### Elastic constant C12, density, maximum zone-centre phonon frequency without LO shift and mean nearest-neighbour distance of crystals that contain tantalum

The table contains 11 crystals that contain tantalum. For each crystal it shows the elastic constant C12, density, maximum zone-centre phonon frequency without LO shift and mean nearest-neighbour distance, calculated with PET-OMAD-S in UPET 0.3.1.

| crystal | structure | C12 (GPa) | density (g/cm³) | max. phonon at Γ, no LO shift (cm⁻¹) | mean nearest-neighbour distance (Å) |
|---|---|---|---|---|---|
| TaWSi2C4 | P3m1 | 126 | 8.207 | 768 | 1.95 |
| Ta4VWC6 | P3m1 | 187 | 13.620 | 708 | 2.18 |
| TaSi3Ge3C | P3m1 | 85 | 5.549 | 635 | 2.22 |
| TaNb2C3 | P-6m2 | 148 | 9.842 | 608 | 2.25 |
| Ta2S5 | I4/mmm | 81 | 3.724 | 528 | 2.31 |
| TaNb2P3 | P-6m2 | 110 | 8.206 | 393 | 2.52 |
| ZrTi2Ta2Si5 | R3m | 82 | 6.836 | 401 | 2.54 |
| TiTaAl2Ru4 | R-3m | 141 | 10.195 | 318 | 2.61 |
| TiTaCuRu | F-43m | 190 | 11.108 | 215 | 2.67 |
| Ta2Al5Pt | P4/mmm | 155 | 9.114 | 336 | 2.71 |
| TaNbRu6 | P4/mmm | 226 | 12.799 | 217 | 2.72 |

Crystals with a higher density mostly have a higher elastic constant C12 as well. This is a tendency, not a strict rule. TiTaAl2Ru4 and Ta2Al5Pt do not follow this tendency. TiTaAl2Ru4 has the higher density (10.195 g/cm³ against 9.114 g/cm³), but its elastic constant C12 is lower (141 GPa against 155 GPa). TaNbRu6 has the highest elastic constant C12, 226 GPa. Ta2S5 has the lowest, 81 GPa. The 3 crystals that contain ruthenium have a mean elastic constant C12 of 186 GPa. The mean for the other crystals is 122 GPa.